### Results for crystals that contain rubidium: minimum direct gaps

For 6 crystals that contain rubidium, I calculated the minimum direct gaps with PW91 as implemented in FLEUR. The results are collected in the following table. I took the geometries from a prior relaxation with r2SCAN. Note on the mean atomic mass: it follows from the formula and does not depend on the calculations.

| crystal | structure | mean atomic mass (u) | minimum direct gap (eV) |
|---|---|---|---|
| RbNbN2 | R-3m | 52 | 1.29 |
| RbPbCl3 | cubic perovskite | 80 | 2.07 |
| Rb2S | antifluorite | 68 | 2.40 |
| RbKCd2F6 | Fm-3m | 46 | 3.17 |
| RbKCa2F6 | Fm-3m | 32 | 6.49 |
| RbKMg2F6 | Fm-3m | 29 | 7.41 |

The minimum direct gap ranges from 1.29 eV for RbNbN2 to 7.41 eV for RbKMg2F6. In general, the minimum direct gap is smaller where the mean atomic mass is higher, though not in every case.

This does not hold for RbPbCl3 and RbNbN2. Although the mean atomic mass of RbPbCl3 is higher (80 u compared with 52 u), its minimum direct gap of 2.07 eV is larger than the 1.29 eV of RbNbN2. The mean minimum direct gap is 5.69 eV among the 3 crystals that contain potassium and 1.92 eV among the others.